# Calculated Young's modulus and formation energy for crystals that contain sulfur

I ran PBEsol calculations in VASP for 15 crystals that contain sulfur and collected their Young's modulus and formation energy in the table below. The mean atomic mass in the table is not a calculated result. It follows directly from the chemical formula.

\begin{tabular}{lrrrr}
\hline
crystal & structure & Young's modulus (GPa) & formation energy (eV/atom) & mean atomic mass (u) \\
\hline
BaCa2S3 & P-3m1 & 84 & -2.126 & 52 \\
Y3ScS4 & Pm-3m & 127 & -2.080 & 55 \\
Cs2KLa3S6 & C2/m & 55 & -1.900 & 76 \\
Li3NbTeS3 & R3m & 15 & -1.001 & 42 \\
Al2CdS4 & I-4 & 57 & -0.971 & 42 \\
HfSnS4 & P2\_1 & 79 & -0.880 & 71 \\
Zn3HgSeS3 & P3m1 & 69 & -0.588 & 71 \\
Pb3SeS2 & Immm & 80 & -0.542 & 127 \\
AgGaS2 & I-42d & 60 & -0.522 & 60 \\
Cd2SeS & R-3m & 88 & -0.493 & 84 \\
BeHgS2 & P3m1 & 77 & -0.490 & 68 \\
HgPb3S4 & Pm-3m & 71 & -0.402 & 119 \\
GeSnS4 & P222\_1 & 27 & -0.327 & 53 \\
GeS & R3m & 93 & -0.278 & 52 \\
Ni2SeS & R-3m & 120 & -0.266 & 57 \\
\hline
\end{tabular}

Y3ScS4 has the highest Young's modulus in the table, at 127 GPa, and Li3NbTeS3 the lowest Young's modulus, at 15 GPa. Young's modulus and formation energy do not appear to be related in any obvious way here.